### Computed density of states near the Fermi level and volume per atom for crystals of space group P-43m

This table lists 11 crystals of space group P-43m. For each one it gives the density of states near the Fermi level and volume per atom. All values were calculated with LDA in VASP 6.6.1. LDA usually gives volumes slightly smaller than measured. So its densities come out slightly too high.

| crystal | DOS within 0.2 eV of the Fermi level (states/eV per atom) | volume per atom (Å³) |
|---|---|---|
| GaIn3Bi4 | 0.10 | 35.23 |
| KSc3VP4 | 1.13 | 25.79 |
| TaSi3Ge4 | 0.44 | 21.99 |
| Mg3Cu3P4 | 0.46 | 17.02 |
| ZnCu3S4 | 0.61 | 16.92 |
| Ta4GeC3 | 0.37 | 15.68 |
| Mg3Ni3P4 | 0.38 | 15.54 |
| Al3SbN4 | 0.34 | 12.01 |
| Al3AsN4 | 0.24 | 11.36 |
| TiAl3N4 | 0.48 | 10.70 |
| Mn4N | 1.26 | 9.88 |

In this set of crystals, the volume per atom and the density of states near the Fermi level don't show a clear connection.